UPET calculations at the PET-MAD-S 1.6 level gave the surface energy and mean nearest-neighbour distance of 10 films that contain chlorine shown in the table.

```
crystal           crystal structure    film  surface energy (J/m²)  mean nearest-neighbour distance (Å)
FeAsCl(010)                  Pmn2_1   5.7 Å                    1.8                                2.212
Na2CdCl4(010)                  Pbam  17.7 Å                    0.3                                2.655
NaCl(001)                 rock salt  11.2 Å                    0.2                                2.774
Na2MgCl4(100)                  Pbam  13.7 Å                    0.4                                2.558
CuCl(110)               zinc blende   7.7 Å                    0.1                                2.214
Li2BrCl(11-20)                 P3m1  12.0 Å                    0.2                                2.365
LiCuBrCl(11-20)                P3m1   7.8 Å                    0.1                                2.310
Ca2ClF3(11-20)                  R3m   5.9 Å                    0.7                                2.284
Na3Ag2Cl5(11-20)               R-3m   6.1 Å                    0.4                                2.639
Y2ClF(11-20)                    R3m   5.5 Å                    0.7                                2.479
```

No clear relation between the mean nearest-neighbour distance and the surface energy can be seen in this table.